Densities of states near the Fermi level of crystals that contain platinum

Calculations with PBEsol in GPAW with local orbitals gave the densities of states near the Fermi level of 8 crystals that contain platinum shown in the table. All structures had been relaxed beforehand using PBE. The mean atomic mass listed for each crystal follows directly from its formula.

| crystal | structure | mean atomic mass (u) | DOS within 0.2 eV of the Fermi level (states/eV per atom) |
|---|---|---|---|
| Pt2SiGe | Pmn2_1 | 122.72 | 0.245 |
| Cu3Pt | Fm-3m | 96.43 | 0.323 |
| CoPtSi2 | P2_1 | 77.55 | 0.403 |
| Co3PtSi4 | R3 | 60.53 | 0.442 |
| PtSnPbC | P3m1 | 133.25 | 0.460 |
| Fe2Co3Pt3 | P-4m2 | 109.22 | 0.828 |
| TiPt | Pmma | 121.47 | 1.022 |
| Fe3Pt | Cu3Au type | 90.65 | 1.127 |

Density of states near the Fermi level ranges from 0.245 states/eV per atom for Pt2SiGe to 1.127 states/eV per atom for Fe3Pt. The values of mean atomic mass give no clear indication of density of states near the Fermi level here. For Pt2SiGe and TiPt, mean atomic mass is nearly the same, 122.72 u and 121.47 u. Density of states near the Fermi level, at 0.245 states/eV per atom and 1.022 states/eV per atom, is clearly different.